**Computed Poisson's ratio and bulk modulus of some crystals that contain hafnium**

Calculations with PET-OMAD-S in UPET give the Poisson's ratio and bulk modulus of the 13 crystals that contain hafnium collected in the table.

| crystal | structure | Poisson's ratio | bulk modulus (GPa) |
|---|---|---|---|
| MgHf2B6 | R-3m | 0.15 | 206.08 |
| HfAl | Cmcm | 0.20 | 112.20 |
| Zr2HfCN2 | I4/mmm | 0.24 | 237.03 |
| HfN | rock salt | 0.25 | 263.69 |
| Hf6CN3 | Pm | 0.26 | 188.37 |
| Zr2HfN3 | I4/mmm | 0.26 | 253.94 |
| Zr2HfN3 | Immm | 0.26 | 250.23 |
| Zr2HfN3 | C2/m | 0.26 | 250.33 |
| Hf3Ti2NbN6 | C2/m | 0.27 | 272.68 |
| HfTiB2 | R-3m | 0.28 | 151.54 |
| HfInCu2 | Heusler | 0.33 | 125.89 |
| Hf2Au | I4/mmm | 0.35 | 130.69 |
| HfSiC2 | Cm | 0.39 | 161.94 |

Looking down the column for bulk modulus, we find the highest value for Hf3Ti2NbN6 (272.68 GPa) and the lowest for HfAl (112.20 GPa). Knowing the Poisson's ratio of a crystal in this table tells us little about its bulk modulus.